Calculated Fermi velocity, density of states near the Fermi level and formation energy of crystals of the WC type

The table lists the Fermi velocity, density of states near the Fermi level and formation energy of 19 crystals of the WC type, which we calculate with LDA in Quantum ESPRESSO. The mean atomic mass does not come from the calculations: it follows from the formula.

\begin{tabular}{lrrrr}
\hline
crystal & mean Fermi velocity (×10⁵ m/s) & mean atomic mass (u) & DOS within 0.2 eV of the Fermi level (states/eV per atom) & formation energy (eV/atom) \\
\hline
LaY & 2.70 & 113.91 & 1.643 & 0.0422 \\
AuRu & 3.37 & 149.02 & 1.454 & 0.5159 \\
TiCu & 3.13 & 55.71 & 0.974 & 0.0753 \\
IrRu & 5.42 & 146.64 & 0.889 & -0.0244 \\
WS & 6.02 & 107.95 & 0.815 & -0.1199 \\
TaC & 3.86 & 96.48 & 0.780 & -0.2508 \\
IrMo & 5.87 & 144.09 & 0.763 & -0.2156 \\
HfN & 3.56 & 96.25 & 0.726 & -1.7807 \\
VS & 3.72 & 41.50 & 0.692 & -1.1893 \\
NbS & 5.95 & 62.48 & 0.580 & -1.2169 \\
TaS & 6.66 & 106.50 & 0.573 & -0.9777 \\
RuSi & 6.64 & 64.58 & 0.562 & -0.5366 \\
PbC & 7.64 & 109.61 & 0.546 & 2.0293 \\
AlRu & 6.22 & 64.03 & 0.533 & -0.4588 \\
GaP & 10.73 & 50.35 & 0.400 & 0.0775 \\
MoP & 6.42 & 63.46 & 0.376 & -0.7865 \\
WP & 6.99 & 107.41 & 0.370 & -0.5150 \\
AlP & 11.39 & 28.98 & 0.317 & -0.1809 \\
BN & 8.77 & 12.41 & 0.209 & 0.9349 \\
\hline
\end{tabular}

The density of states near the Fermi level ranges from 0.209 states/eV per atom for BN to 1.643 states/eV per atom for LaY. In most cases, a higher density of states near the Fermi level goes with a lower Fermi velocity.

The tendency does not hold for WS and VS. Although WS has the higher density of states near the Fermi level of the two, 0.815 states/eV per atom against 0.692 states/eV per atom, its Fermi velocity of 6.02 ×10⁵ m/s is higher than the 3.72 ×10⁵ m/s of VS. Likewise, IrRu shows the higher density of states near the Fermi level (0.889 states/eV per atom, compared with 0.726 states/eV per atom for HfN), while its Fermi velocity is higher: 5.42 ×10⁵ m/s against 3.56 ×10⁵ m/s for HfN. Down the group, the density of states near the Fermi level drops step by step: VS 0.692 states/eV per atom, NbS 0.580 states/eV per atom, TaS 0.573 states/eV per atom.